Crystals that contain arsenic: formation energy, elastic constant C33 and Young's modulus

Here are 13 crystals that contain arsenic. The columns show formation energy, elastic constant C33 and Young's modulus. These are calculated values. The method is PET-OMat-S+D3(BJ), and the program is UPET.

\begin{tabular}{lrrr}
\hline
crystal & formation energy (eV/atom) & C33 (GPa) & Young's modulus (GPa) \\
\hline
Ga4InAs4P (I-4) & -0.28 & 99 & 92.90 \\
Ga4InAs5 (I-4) & -0.26 & 94 & 85.48 \\
Al3As2P (P3m1) & -0.46 & 152 & 105.10 \\
Al6GaAs7 (I-4m2) & -0.39 & 107 & 100.74 \\
CsZnAs (P-6m2) & -0.39 & 47 & 47.71 \\
Ga4Sb2AsP (P-4m2) & -0.17 & 91 & 88.00 \\
Al3In3As5P (P3m1) & -0.27 & 123 & 79.36 \\
MgCdSn2As4 (I-4) & -0.16 & 67 & 54.69 \\
Al4AsP3 (P-4m2) & -0.53 & 123 & 113.07 \\
Ga3InAs4 (P-4m2) & -0.25 & 94 & 83.90 \\
In2BAs2P (I-4m2) & 0.12 & 123 & 85.75 \\
Ga2CdSnAs4 (I-42m) & -0.15 & 83 & 65.96 \\
AlGaIn2As4 (P-4m2) & -0.24 & 87 & 76.95 \\
\hline
\end{tabular}

The elastic constant C33 tends to follow the Young's modulus. Crystals whose Young's modulus is higher mostly have an elastic constant C33 that is higher. Ga4Sb2AsP and Al3In3As5P break this trend. Ga4Sb2AsP has the higher Young's modulus of the two, 88.00 GPa against 79.36 GPa. Yet its elastic constant C33 is lower: 91 GPa against 123 GPa. The top value of the Young's modulus belongs to Al4AsP3: 113.07 GPa. The bottom value belongs to CsZnAs: 47.71 GPa.